Using SevenNet with SevenNet-l3i5, I obtained the formation energy, density, elastic constant C12 and elastic constant C11 of 8 crystals of space group R3, listed in the table below.

| crystal | formation energy (eV/atom) | density (g/cm³) | C12 (GPa) | C11 (GPa) |
|---|---|---|---|---|
| ZnCuSi2O6 | -1.9046 | 5.1 | 144.63 | 338 |
| Zn2GePbO6 | -1.2538 | 7.3 | 139.00 | 270 |
| ZnCdSn2O6 | -1.4621 | 6.7 | 126.42 | 244 |
| ScTiRuBiO6 | -2.0199 | 6.6 | 131.39 | 209 |
| Ru4GeSn3 | -0.0818 | 10.1 | 108.10 | 184 |
| Sc2GaInS6 | -1.1683 | 3.7 | 61.23 | 110 |
| Mg3Al2S6 | -1.2484 | 2.0 | 25.10 | 63 |
| Li2NbSbS6 | -0.6269 | 3.5 | 26.21 | 56 |

In general, the elastic constant C11 is higher where the elastic constant C12 is higher, though not in every case. For ScTiRuBiO6 and ZnCdSn2O6, the trend is reversed: ScTiRuBiO6 has the higher elastic constant C12 of the two (131.39 GPa and 126.42 GPa), but the elastic constant C11 of ScTiRuBiO6 (209 GPa) is lower than that of ZnCdSn2O6 (244 GPa).